We calculate the shear modulus and lattice parameter a of 11 crystals of space group F-43m that contain fluorine with SevenNet-0, using SevenNet, and collect the results in the table below.

| crystal | shear modulus (GPa) | a (Å) |
|---|---|---|
| Li4FeF7 | 13.53 | 8.45 |
| Li4NiF7 | 11.16 | 8.46 |
| CsKGaAgF6 | 8.52 | 8.83 |
| MgZnGa4N4F4 | 17.12 | 8.87 |
| CsRbGeF6 | 5.79 | 9.00 |
| MgSc4ZnN4F4 | 28.06 | 9.11 |
| MgSc2N2F2 | 29.99 | 9.16 |
| Sc2ZnN2F2 | 26.13 | 9.18 |
| MgZnIn4N4F4 | 24.94 | 9.36 |
| MgIn2N2F2 | 24.25 | 9.44 |
| Zr6SnPbO8F12 | 62.66 | 11.07 |

The lattice parameter a ranges from 8.45 Å for Li4FeF7 up to 11.07 Å for Zr6SnPbO8F12. You can see a tendency for the shear modulus to be higher where the lattice parameter a is larger. The tendency breaks for CsRbGeF6 and Li4FeF7. With 9.00 Å against 8.45 Å, the lattice parameter a of CsRbGeF6 is larger, yet its shear modulus (5.79 GPa) is lower than that of Li4FeF7 (13.53 GPa).